Ionisation energy, band gap and electron affinity of films with (001) faces that contain silicon

The table lists the ionisation energy, band gap and electron affinity of 14 films with (001) faces that contain silicon, calculated with PBE in GPAW.

\begin{tabular}{lrrrrr}
\hline
crystal & crystal structure & film & ionisation energy (eV) & band gap (eV) & electron affinity (eV) \\
\hline
SiGe(001) & Pnma & 10.3 Å, H-capped & 4.4 & 0.7 & 3.71 \\
Si5Se2O8(001) & – & 9 Å, Se at the surface & 6.4 & 2.4 & 4.05 \\
Al4SiO8(001) & C2/m & 14.8 Å & 6.5 & 2.6 & 3.94 \\
Si3Ge2(001) & C2/m & 16.1 Å, H-capped & 4.7 & 0.9 & 3.77 \\
Si5Te2O8(001) & – & 9 Å, Te at the surface & 5.6 & 1.5 & 4.10 \\
Si(001) & Cmcm & 12.8 Å, H-capped & 4.4 & 0.6 & 3.87 \\
BaSiN2(001) & Cmce & 3.8 Å & 2.7 & 1.3 & 1.47 \\
SiO2(001) & rutile & 8.1 Å & 6.8 & 2.3 & 4.49 \\
Si2Ge3O10(001) & – & 7 Å, Si at the surface & 7.6 & 0.6 & 7.00 \\
MgSiO3(001) & C2/m & 22.2 Å & 6.0 & 2.7 & 3.29 \\
Mg3Si3Se2O7(001) & – & 7 Å, Se at the surface & 4.9 & 1.0 & 3.86 \\
Mg3Si3S2O7(001) & – & 7 Å, S at the surface & 6.0 & 1.7 & 4.26 \\
TiSi2O6(001) & C2/c & 5.0 Å & 7.3 & 0.6 & 6.68 \\
PtSiS(001) & P2\_13 & 5.8 Å & 5.5 & 0.9 & 4.63 \\
\hline
\end{tabular}

In most cases, a crystal with a larger electron affinity also has a higher ionisation energy. Compare PtSiS(001) with Al4SiO8(001). The electron affinity of PtSiS(001) is larger (4.63 eV against 3.94 eV), while its ionisation energy is lower (5.5 eV against 6.5 eV). At the top of the range of electron affinity is Si2Ge3O10(001) with 7.00 eV. At the bottom is BaSiN2(001) with 1.47 eV. With almost equal electron affinity, 3.94 eV for Al4SiO8(001) and 3.87 eV for Si(001), the two crystals still differ clearly in ionisation energy, 6.5 eV against 4.4 eV.